This update covers 11 films with (110) faces, with the electron affinity, band gap and ionisation energy of each calculated with r2SCAN+D3(BJ) in VASP. For the geometry, we relied on structures relaxed earlier with r2SCAN.

| crystal | crystal structure | film | electron affinity (eV) | band gap (eV) | ionisation energy (eV) |
|---|---|---|---|---|---|
| Na3BrCl2(110) | I4/mmm | 11.4 Å | 1.28 | 5.6 | 6.839 |
| Li2SiO3(110) | Cmc2_1 | 4.7 Å | 1.38 | 4.5 | 5.896 |
| AlN(110) | zinc blende | 9.3 Å | 2.69 | 3.2 | 5.844 |
| AlAs(110) | zinc blende | 10.0 Å | 4.45 | 1.2 | 5.617 |
| CsKF2(110) | P4/mmm | 11.4 Å | 0.30 | 5.2 | 5.537 |
| CuCl(110) | zinc blende | 9.4 Å | 3.89 | 1.5 | 5.349 |
| CsTlICl(110) | P4mm | 10.3 Å | 1.89 | 3.3 | 5.184 |
| InAs(110) | zinc blende | 10.8 Å | 4.14 | 0.9 | 5.092 |
| NaH(110) | rock salt | 11.9 Å | 0.91 | 3.4 | 4.300 |
| Mg2Si(110) | antifluorite | 11.2 Å | 3.48 | 0.6 | 4.082 |
| BaO2(110) | I4/mmm | 16.0 Å | 0.62 | 2.7 | 3.342 |

Where the band gap is larger, the electron affinity is usually smaller. A case that breaks the pattern is Li2SiO3(110) next to BaO2(110). Its band gap is larger, 4.5 eV compared with 2.7 eV, and still its electron affinity is larger, 1.38 eV compared with 0.62 eV. None of the other crystals reaches the electron affinity of AlAs(110), which is 4.45 eV, and none goes below that of CsKF2(110), which is 0.30 eV.